### Calculated electron affinity and surface energy for films that contain aluminium

Each row is one of 6 films that contain aluminium. The columns hold the electron affinity and surface energy. We calculated them in GPAW with PBEsol.

<table>
<tr><th>crystal</th><th>crystal structure</th><th>film</th><th>electron affinity (eV)</th><th>surface energy (J/m²)</th></tr>
<tr><td>AlIn2Sb2As(010)</td><td>Imm2</td><td>19.9 Å</td><td>4.250</td><td>0.465</td></tr>
<tr><td>AlIn5As6(010)</td><td>Cm</td><td>6.4 Å</td><td>4.566</td><td>0.606</td></tr>
<tr><td>AlIn4As2P3(010)</td><td>Cm</td><td>6.2 Å</td><td>4.733</td><td>0.729</td></tr>
<tr><td>AlAs(11-20)</td><td>wurtzite</td><td>16.2 Å</td><td>3.893</td><td>0.740</td></tr>
<tr><td>AlBSbAs(11-20)</td><td>R3m</td><td>5.8 Å</td><td>4.170</td><td>0.779</td></tr>
<tr><td>AlN(110)</td><td>zinc blende</td><td>13.9 Å</td><td>3.098</td><td>2.536</td></tr>
</table>

Crystals with a higher surface energy tend to have a smaller electron affinity. Compare AlIn4As2P3(010) with AlIn2Sb2As(010). The surface energy is 0.729 J/m² for AlIn4As2P3(010) and 0.465 J/m² for AlIn2Sb2As(010). By the tendency, you would expect the opposite of what we find: the electron affinity of AlIn4As2P3(010) is larger, 4.733 eV against 4.250 eV. AlN(110) has the highest surface energy in the table, at 2.536 J/m². AlIn2Sb2As(010) has the lowest surface energy, at 0.465 J/m². The 3 crystals that contain indium have a mean surface energy of 0.600 J/m². For the others the mean is 1.352 J/m².